We calculated the band gap and ionisation energy of 11 single layers that contain chlorine with AM05 in SIESTA 5.4.2. The table gives the values.

| crystal | band gap (eV) | ionisation energy (eV) |
|---|---|---|
| ZnCd3Cl8 | 4.3 | 7.688 |
| AlClO | 6.0 | 7.521 |
| ZnCl2 | 5.0 | 7.866 |
| TiCdCl6 | 2.0 | 7.732 |
| TiCdBrCl5 | 1.8 | 7.430 |
| TiRuCl6 | 0.8 | 5.649 |
| NiRuCl6 | 0.4 | 6.052 |
| CrCl3 | 1.6 | 6.267 |
| MgCl2 | 6.3 | 8.237 |
| TiCdBr3Cl3 | 1.7 | 7.181 |
| TiCdBr5Cl | 1.5 | 6.969 |

The ionisation energy and the band gap mostly rose together: crystals with a higher ionisation energy generally showed a larger band gap. Against this tendency, TiCdCl6 had a higher ionisation energy than AlClO (7.732 eV against 7.521 eV) but a band gap that was smaller (2.0 eV against 6.0 eV). A nearly equal ionisation energy did not mean a similar band gap: AlClO (7.521 eV) and TiCdBrCl5 (7.430 eV) gave a band gap of 6.0 eV and 1.8 eV, respectively.